Calculated densities of states near the Fermi level for crystals of space group Cmmm

We look at 11 crystals of space group Cmmm. Their densities of states near the Fermi level were calculated with r2SCAN. The code was VASP. The crystal structures were relaxed beforehand with LDA. The mean atomic mass does not depend on the method. It follows from the formula.

| crystal | mean atomic mass (u) | DOS within 0.2 eV of the Fermi level (states/eV per atom) |
|---|---|---|
| VRuO4 | 36 | 0.51 |
| NbRuO4 | 43 | 0.58 |
| Ti4Si3Ge | 44 | 0.49 |
| TiTaAl6 | 49 | 0.26 |
| Fe5Ni3 | 57 | 0.71 |
| NbSbS4 | 57 | 0.26 |
| TiTa2NbC4 | 69 | 0.31 |
| MnFeNiPt | 91 | 0.48 |
| NbW | 138 | 0.57 |
| TaV2W3 | 139 | 0.77 |
| W3Mo | 162 | 0.44 |

NbRuO4 and NbW have nearly the same density of states near the Fermi level: 0.58 states/eV per atom and 0.57 states/eV per atom. Their mean atomic mass differs clearly: 43 u against 138 u. There is no clear link between density of states near the Fermi level and mean atomic mass in these data. The mean density of states near the Fermi level is 0.35 states/eV per atom for the 3 crystals that contain titanium, and 0.54 states/eV per atom for the others.